The table below lists the mean nearest-neighbour distance, density, bulk modulus and birefringence of 8 crystals of three elements, all calculated with PBE in VASP.

| crystal | mean nearest-neighbour distance (Å) | density (g/cm³) | bulk modulus (GPa) | birefringence, extraordinary less ordinary index |
|---|---|---|---|---|
| KYF4 (R-3m) | 2.3182 | 3.4 | 49.2 | 0.007 |
| Ba2HfO4 (I4/mmm) | 2.2706 | 7.2 | 109.8 | 0.024 |
| MgIn2O4 (spinel) | 2.0958 | 5.7 | 130.8 | 0.000 |
| ZrGeO4 (I-4m2) | 1.9524 | 4.9 | 165.8 | 0.021 |
| LiAl5S8 (F-43m) | 2.3328 | 2.6 | 75.7 | 0.000 |
| Al5InP6 (P31m) | 2.3946 | 2.8 | 78.6 | 0.055 |
| Mg2GeO4 (P-3m1) | 1.8714 | 3.9 | 107.2 | 0.072 |
| Al3InAs4 (P-43m) | 2.5122 | 4.1 | 62.4 | 0.000 |

For bulk modulus, ZrGeO4 sits at the upper end of the table with 165.8 GPa and KYF4 at the lower end with 49.2 GPa. A higher bulk modulus tends to go with a smaller mean nearest-neighbour distance in this table. The trend is not without exceptions. The bulk modulus of MgIn2O4 is higher than that of Mg2GeO4, 130.8 GPa compared with 107.2 GPa, but the mean nearest-neighbour distance of MgIn2O4 is larger: 2.0958 Å against 1.8714 Å.